The following table holds calculated ionisation energy and minimum direct gap for 17 films with (100) faces. VASP 6.6.1 was used with PBEsol for all of them.

| crystal | crystal structure | film | ionisation energy (eV) | minimum direct gap (eV) |
|---|---|---|---|---|
| MgZn3S4(100) | Pmn2_1 | 3.8 Å | 6.36 | 3.19 |
| MgZn2O3(100) | Cmc2_1 | 9.7 Å | 6.42 | 1.88 |
| AlGaInAs3(100) | Imm2 | 4.1 Å | 5.18 | 1.42 |
| CsCNO(100) | Pnma | 7.8 Å | 5.72 | 4.41 |
| In2TeS(100) | Pmn2_1 | 4.2 Å | 5.34 | 1.16 |
| Cd3Hg2Se5(100) | I-4m2 | 8.7 Å | 5.53 | 0.95 |
| Y3P3Se2O10(100) | – | 10 Å, Se at the surface | 4.59 | 1.86 |
| Al4GaSb5(100) | Imm2 | 8.7 Å | 4.81 | 0.64 |
| Al2Ga2In2Sb3As3(100) | – | 8 Å, Sb at the surface | 4.35 | 0.44 |
| RbO(100) | Immm | 4.2 Å | 1.88 | 0.99 |
| Sc2Al2InN5(100) | C2/m | 13.2 Å | 4.00 | 0.69 |
| KLaHf2O6(100) | I-42m | 11.4 Å | 5.96 | 3.79 |
| Zn3Se2S(100) | Cmc2_1 | 17.6 Å | 5.80 | 1.89 |
| Mg4HgTe5(100) | I-4 | 15.3 Å | 5.57 | 0.75 |
| Mg2SeS(100) | Pmmn | 3.8 Å | 5.38 | 1.90 |
| Zn5TeSe2S2(100) | Imm2 | 6.0 Å | 5.17 | 1.44 |
| SiO2(100) | I4_1/amd | 7.0 Å | 7.16 | 4.57 |

As a rule, a higher ionisation energy goes with a larger minimum direct gap in this table. Compare Mg4HgTe5(100) with Y3P3Se2O10(100). Mg4HgTe5(100) has an ionisation energy of 5.57 eV, Y3P3Se2O10(100) one of 4.59 eV. Still, Mg4HgTe5(100) has a smaller minimum direct gap, with 0.75 eV against 1.86 eV. MgZn2O3(100) and CsCNO(100) also depart from the tendency: MgZn2O3(100) has the higher ionisation energy (6.42 eV against 5.72 eV), yet its minimum direct gap is smaller (1.88 eV against 4.41 eV). The highest ionisation energy in the table belongs to SiO2(100), at 7.16 eV. The lowest belongs to RbO(100), at 1.88 eV. Compare CsCNO(100) with Zn3Se2S(100). The ionisation energy is almost equal, 5.72 eV against 5.80 eV. The minimum direct gap is not, 4.41 eV against 1.89 eV.